Here 15 crystals with the zinc-blende structure appear with their band gap, Poisson's ratio, Debye temperature and elastic constant C11, each computed with PBE using GPAW.

\begin{tabular}{lrrrr}
\hline
crystal & band gap (eV) & Poisson's ratio & elastic Debye temperature (K) & C11 (GPa) \\
\hline
SiC & 1.368 & 0.16 & 1143.1 & 383.09 \\
BP & 1.250 & 0.13 & 1062.5 & 339.61 \\
WC & 0.000 & 0.44 & 224.4 & 325.57 \\
GeC & 1.644 & 0.18 & 718.5 & 314.57 \\
TiC & 0.453 & 0.39 & 456.6 & 192.47 \\
MgO & 3.516 & 0.32 & 601.4 & 145.19 \\
AlP & 1.632 & 0.26 & 541.9 & 125.48 \\
CdO & 0.000 & 0.41 & 223.9 & 104.34 \\
GaSb & 0.000 & 0.24 & 246.3 & 73.71 \\
HgS & 0.000 & 0.36 & 163.8 & 61.23 \\
CuCl & 0.508 & 0.40 & 197.3 & 56.92 \\
GaBi & 0.000 & 0.27 & 174.7 & 54.73 \\
HgSe & 0.000 & 0.36 & 144.5 & 52.31 \\
CuBr & 0.413 & 0.37 & 178.2 & 51.29 \\
HgTe & 0.000 & 0.33 & 134.3 & 44.56 \\
\hline
\end{tabular}

In most pairs of crystals, the one with the larger band gap also has the higher Debye temperature. Compare CuBr with GaSb: CuBr has the larger band gap (0.413 eV versus 0.000 eV) but the lower Debye temperature (178.2 K versus 246.3 K). The mean band gap is 0.000 eV for the 3 crystals that contain mercury and 0.899 eV for all others.